Using SevenNet 0.13.0 with SevenNet-0, we computed the change in volume per atom and distance to the site's neighbours of 9 silver-doped crystals. The table gives the values.

<table>
<tr><th>crystal</th><th>crystal structure</th><th>defect</th><th>change in volume (%)</th><th>mean distance to neighbours (Å)</th></tr>
<tr><td>HfRu</td><td>Cmmm</td><td>Ag-doped, −2% biaxial strain in the (110) plane, cell of 32 atoms</td><td>1.006</td><td>3.023</td></tr>
<tr><td>In3Pd2</td><td>P-3m1</td><td>Ag-doped, cell of 30 atoms</td><td>0.843</td><td>2.988</td></tr>
<tr><td>TiSi</td><td>Pnma</td><td>Ag-doped, cell of 32 atoms</td><td>1.060</td><td>2.741</td></tr>
<tr><td>Sr2AlGa3Au4</td><td>C222</td><td>Ag-doped, cell of 30 atoms</td><td>0.422</td><td>2.698</td></tr>
<tr><td>TiFe</td><td>CsCl type</td><td>Ag-doped, cell of 32 atoms</td><td>1.764</td><td>2.692</td></tr>
<tr><td>MgZnSe2</td><td>R3m</td><td>Ag-doped, cell of 28 atoms</td><td>1.211</td><td>2.673</td></tr>
<tr><td>MgCuO2</td><td>P2_1/m</td><td>Ag-doped, cell of 32 atoms</td><td>0.932</td><td>2.380</td></tr>
<tr><td>Mg2ZnO3</td><td>P-3m1</td><td>Ag-doped, cell of 24 atoms</td><td>2.199</td><td>2.287</td></tr>
<tr><td>Zn2SiO4</td><td>I-42d</td><td>Ag-doped, cell of 28 atoms</td><td>2.514</td><td>2.199</td></tr>
</table>

- At the top of the range for distance to the site's neighbours was Ag-doped HfRu with 3.023 Å. At the bottom was Ag-doped Zn2SiO4 with 2.199 Å.
- As a tendency, a larger distance to the site's neighbours went with a smaller change in volume per atom in this table.
- The trend did not hold for Ag-doped HfRu and Ag-doped Sr2AlGa3Au4: Ag-doped HfRu had the larger distance to the site's neighbours (3.023 Å, against 2.698 Å for Ag-doped Sr2AlGa3Au4), but its change in volume per atom, 1.006 %, was larger than that of Ag-doped Sr2AlGa3Au4, 0.422 %.
- For the 3 crystals that contain oxygen, the mean distance to the site's neighbours came to 2.289 Å, compared with 2.803 Å for the others.